## Table of volume per atom, density and band gap for crystals of four elements

For 16 crystals of four elements, the volume per atom, density and band gap were calculated with r2SCAN using VASP 6.6.1, and the results are collected below. The listed mean atomic mass derives from composition alone, not from the calculations.

| crystal | volume per atom (Å³) | density (g/cm³) | band gap (eV) | mean atomic mass (u) |
|---|---|---|---|---|
| MgZn2CdO4 (P4mm) | 13.50 | 5.095 | 0.00 | 41.43 |
| ZrTiNb2Si8 (C222) | 14.89 | 5.109 | 0.00 | 45.80 |
| CsCdI2Br (P4/mmm) | 39.84 | 4.827 | 0.42 | 115.80 |
| MnGaS2I (P2/m) | 24.91 | 4.208 | 0.90 | 63.14 |
| ZrTiNb2Si4 (Pm) | 15.72 | 5.772 | 0.00 | 54.66 |
| NbMoSiC (R3m) | 13.63 | 6.974 | 0.00 | 57.24 |
| W2Mo2BP (P2_1) | 14.05 | 11.846 | 0.00 | 100.23 |
| In6As3P2N (P3m1) | 25.28 | 5.416 | 0.00 | 82.47 |
| Al4As2PN (I-4) | 18.30 | 3.434 | 1.29 | 37.84 |
| Al2BAsP2 (P3m1) | 18.34 | 3.043 | 0.88 | 33.61 |
| Al6GaAs6N (Cm) | 20.54 | 4.015 | 1.06 | 49.65 |
| LaYSi2O7 (C2) | 13.74 | 4.350 | 5.33 | 36.00 |
| NaBiSO (I4_1md) | 19.10 | 6.086 | 0.61 | 70.01 |
| LaCuTeS (P2_1/c) | 23.72 | 6.338 | 0.69 | 90.53 |
| MgGa2SiAs4 (Aem2) | 23.11 | 4.414 | 0.68 | 61.44 |
| Si3GeC2N8 (Pm) | 9.26 | 3.754 | 2.05 | 20.93 |

The density of LaYSi2O7 (4.350 g/cm³) is close to that of MgGa2SiAs4 (4.414 g/cm³), yet their band gap values differ clearly (5.33 eV and 0.68 eV). A higher density mostly goes with a smaller band gap, though not in every case. The trend does not hold for LaYSi2O7 and Al2BAsP2, among others: LaYSi2O7 has the higher density of the two (4.350 g/cm³ against 3.043 g/cm³) but a larger band gap (5.33 eV against 0.88 eV).